Calculated density and mean nearest-neighbour distance for 10 crystals that contain ruthenium (PBE, VASP 6.6.1). The mean atomic mass is not a calculated result but follows from the formula.

```
crystal              structure  density (g/cm³)  mean atomic mass (u)  mean nearest-neighbour distance (Å)
Nb3Al3Ru2                 Pmm2             7.38                  70.2                               2.6678
Rh2Ru3                    C2/m            12.19                 101.8                               2.6447
AlRu2Ge                 P4/mmm             9.20                  75.4                               2.6057
Al12CuRu                  Amm2             3.62                  34.9                               2.5810
Al7Ni2Cu3Ru2              P4mm             6.32                  49.9                               2.5532
ZrRuP                    P-62m             8.04                  74.4                               2.5513
NiRu                      P2/m            10.67                  79.9                               2.5447
CoNiRu                    Imm2            10.36                  72.9                               2.5111
BaRuO3        cubic perovskite             7.22                  57.3                               2.1867
ZrHfRuN3                P2_1/m             9.97                  68.8                               2.1763
```

In this table the mean atomic mass and the mean nearest-neighbour distance show no clear relation. Range of mean nearest-neighbour distance: from 2.1763 Å for ZrHfRuN3 up to 2.6678 Å for Nb3Al3Ru2.